**The volume per atom, Poisson's ratio, elastic constant C33 and bulk modulus of selected crystals that contain molybdenum, as calculated**

The table below collects the volume per atom, Poisson's ratio, elastic constant C33 and bulk modulus for 19 crystals that contain molybdenum. Every value comes from a PET-MAD-S 1.6 calculation carried out in UPET.

| crystal | structure | volume per atom (Å³) | Poisson's ratio | C33 (GPa) | bulk modulus (GPa) |
|---|---|---|---|---|---|
| Nb2Mo2CN3 | P3m1 | 10.575 | 0.22 | 571.0 | 262.02 |
| TaMo2CN2 | P3m1 | 10.492 | 0.25 | 600.9 | 267.70 |
| HfTa2MoC4 | R3m | 11.185 | 0.26 | 393.8 | 255.90 |
| Zr3WMo2N6 | P3m1 | 11.226 | 0.27 | 552.9 | 269.43 |
| TiMoC | I-4m2 | 12.863 | 0.27 | 266.8 | 193.45 |
| WMoO4 | P-42_1m | 11.128 | 0.28 | 463.3 | 253.70 |
| Ti2MoN3 | P-3m1 | 9.641 | 0.29 | 385.1 | 270.46 |
| HfMoC2 | P4/mmm | 11.216 | 0.29 | 561.4 | 266.59 |
| TiMoN | I-4m2 | 11.967 | 0.29 | 255.8 | 236.98 |
| NbMo3 | P4/mmm | 16.217 | 0.29 | 290.1 | 161.96 |
| Nb2RuMo | P4/mmm | 16.339 | 0.30 | 338.2 | 177.85 |
| Ti3W2MoSi3 | I4mm | 14.979 | 0.31 | 239.4 | 159.55 |
| TaMoSiC | R3m | 13.340 | 0.31 | 382.2 | 209.63 |
| RuMoGe | P-6m2 | 14.563 | 0.32 | 388.9 | 199.89 |
| SrMoGeO6 | P312 | 13.317 | 0.32 | 118.2 | 109.88 |
| W2MoN3 | P-62c | 10.092 | 0.33 | 609.8 | 325.77 |
| W2MoN3 | P-62m | 10.104 | 0.33 | 624.5 | 325.17 |
| Nb5MoB3C3 | P3m1 | 11.648 | 0.35 | 338.6 | 301.86 |
| PtRhMo6 | P4/mmm | 15.264 | 0.38 | 255.2 | 228.28 |

Among the crystals listed, the highest bulk modulus belongs to W2MoN3 (P-62c) (325.77 GPa) and the lowest bulk modulus to SrMoGeO6 (109.88 GPa). Across the table, crystals with a higher bulk modulus tend to have a smaller volume per atom, although the trend is not strict. One departure from this trend is Nb5MoB3C3: its bulk modulus of 301.86 GPa is higher than that of Nb2Mo2CN3 (262.02 GPa), yet its volume per atom, 11.648 Å³, is larger than the 10.575 Å³ of Nb2Mo2CN3. Splitting the table into the 7 crystals that contain nitrogen and all others gives mean bulk moduli of 279.65 GPa and 209.88 GPa, respectively.